Listed below are 11 single layers with their effective hole mass and effective electron mass. All values were computed with LDA using SIESTA.

| crystal | hole mass (mₑ) | electron mass (mₑ) |
|---|---|---|
| PbBrF | 0.888 | 0.418 |
| AlSe | 0.728 | 0.346 |
| ZrPtSe2S2 | 0.679 | 0.392 |
| BN | 0.624 | 0.884 |
| GeSn2Se3S3 | 0.544 | 0.314 |
| HfPtSe3S | 0.433 | 0.406 |
| BaIn2Te4 | 0.312 | 0.292 |
| GaInSeS | 0.269 | 0.185 |
| ScNbBr2N2 | 0.236 | 0.158 |
| GaIn5Te2Se4 | 0.230 | 0.160 |
| ScSbTeSe2 | 0.208 | 0.129 |

No crystal in the table exceeds PbBrF in effective hole mass (0.888 mₑ), and none falls below ScSbTeSe2 (0.208 mₑ). The table shows a broad positive relation between effective hole mass and effective electron mass: a larger effective hole mass usually accompanies a larger effective electron mass.

A deviation: AlSe has effective hole mass 0.728 mₑ and effective electron mass 0.346 mₑ, while BN has effective hole mass 0.624 mₑ and effective electron mass 0.884 mₑ. Although the effective hole mass of AlSe is larger, its effective electron mass is smaller. Crystals that contain tellurium (3 in the table) average 0.250 mₑ in effective hole mass, against 0.550 mₑ for the others.